## Worked example: layer spacing, mean nearest-neighbour distance, electron affinity and ionisation energy of sheets that contain selenium

This table gives calculated values of layer spacing, mean nearest-neighbour distance, electron affinity and ionisation energy for 7 sheets that contain selenium. The calculations were done with LDA in Quantum ESPRESSO 7.5.

| crystal | form | layer spacing (Å) | mean nearest-neighbour distance (Å) | electron affinity (eV) | ionisation energy (eV) |
|---|---|---|---|---|---|
| ZrSeS | 4 layers | 5.8337 | 2.5717 | 5.515 | 5.8 |
| SnSe2 | parallel, Se over Se | 6.8053 | 2.6904 | 5.486 | 6.1 |
| InSe | 3 layers | 8.1428 | 2.6177 | 4.860 | 5.6 |
| PtSe2 | parallel, Se over Pt | 5.5431 | 2.4844 | 4.731 | 5.4 |
| Sb2Te2Se | 2 layers | 9.6078 | 2.9269 | 4.636 | 5.0 |
| MoSe2 | 4 layers | 6.3738 | 2.5022 | 4.352 | 5.2 |
| WSe2 | 2 layers | 6.3969 | 2.5101 | 3.939 | 5.2 |

In most cases, a crystal whose layer spacing is larger also has a larger mean nearest-neighbour distance. Compared with SnSe2, InSe has the larger layer spacing (8.1428 Å against 6.8053 Å), yet its mean nearest-neighbour distance of 2.6177 Å is smaller than the 2.6904 Å of SnSe2. The largest layer spacing in this table is that of Sb2Te2Se, 9.6078 Å, while the smallest is that of PtSe2, 5.5431 Å.